Computed density and maximum atomic spin moment of crystals that contain iron

We computed density and maximum atomic spin moment with optB88-vdW in VASP for 14 crystals that contain iron, and the table gives the results.

```
crystal     structure  density (g/cm³)  max. spin moment of an atom (μB)
KFeF3          P4/mmm             3.63                             3.618
FeNiPt2          Pmmm            15.29                             2.966
FeNi3      Cu3Au type             8.73                             2.839
Sr2MnFeO6       Fm-3m             5.62                             2.833
FeNi6Pt        P4/mmm            10.78                             2.823
FeIr3      Cu3Au type            18.65                             2.713
FeCo        CsCl type             8.40                             2.694
FeCo             Amm2             8.44                             2.617
FeCu3      Cu3Au type             8.48                             2.548
Fe3As      Cu3Au type             8.04                             2.465
FeCo             R-3m             8.48                             2.429
FePb            P2_13            11.37                             2.393
FeGe            P2_13             8.27                             1.130
AlFe        CsCl type             5.83                             0.708
```

Looking at the maximum atomic spin moment, KFeF3 sits at the top with 3.618 μB, while AlFe is at the bottom with 0.708 μB. Knowing the density of a crystal here tells you little about its maximum atomic spin moment. Although FeCo (CsCl type) and FeGe share nearly the same density, 8.40 g/cm³ and 8.27 g/cm³, their maximum atomic spin moments of 2.694 μB and 1.130 μB are clearly different.